### Minimum optical phonon frequency, lattice parameter a and minimum direct gap for a set of crystals of space group P3m1 that contain selenium

This table collects minimum optical phonon frequency, lattice parameter a and minimum direct gap for 12 crystals of space group P3m1 that contain selenium, each calculated with PBE+D3(BJ) in the unnamed plane-wave code.

| crystal | min. optical phonon at Γ (cm⁻¹) | a (Å) | minimum direct gap (eV) |
|---|---|---|---|
| GaIn7TeSe7 | 12 | 4.040 | 0.16 |
| In8Te2Se3S3 | 13 | 4.058 | 0.24 |
| Al8Te2Se3S3 | 16 | 3.749 | 1.29 |
| Ga2In2TeSe3 | 19 | 3.981 | 0.17 |
| GaIn3Se3S | 20 | 3.928 | 0.40 |
| W3MoSeS7 | 20 | 3.168 | 1.04 |
| Ga4TeSe2S | 20 | 3.813 | 0.59 |
| In2SeS | 21 | 3.957 | 0.49 |
| Hf3SeS5 | 21 | 3.624 | 1.32 |
| Mo4Se3S5 | 21 | 3.195 | 0.79 |
| Sn3SeS5 | 24 | 3.698 | 1.20 |
| Mo2Te3Se | 31 | 3.441 | 0.91 |

Lattice parameter a ranges from 3.168 Å for W3MoSeS7 up to 4.058 Å for In8Te2Se3S3. As a rule, the entries with a larger lattice parameter a are those with a smaller minimum direct gap.

The trend does not hold for Al8Te2Se3S3 and Mo4Se3S5. Although the lattice parameter a of Al8Te2Se3S3 is larger (3.749 Å versus 3.195 Å), its minimum direct gap is larger (1.29 eV versus 0.79 eV). The tendency also fails for Hf3SeS5 and W3MoSeS7. Although Hf3SeS5 has the larger lattice parameter a of the two (3.624 Å versus 3.168 Å), its minimum direct gap is larger: 1.32 eV against 1.04 eV. The 3 crystals that contain molybdenum have a mean lattice parameter a of 3.268 Å, the others one of 3.872 Å.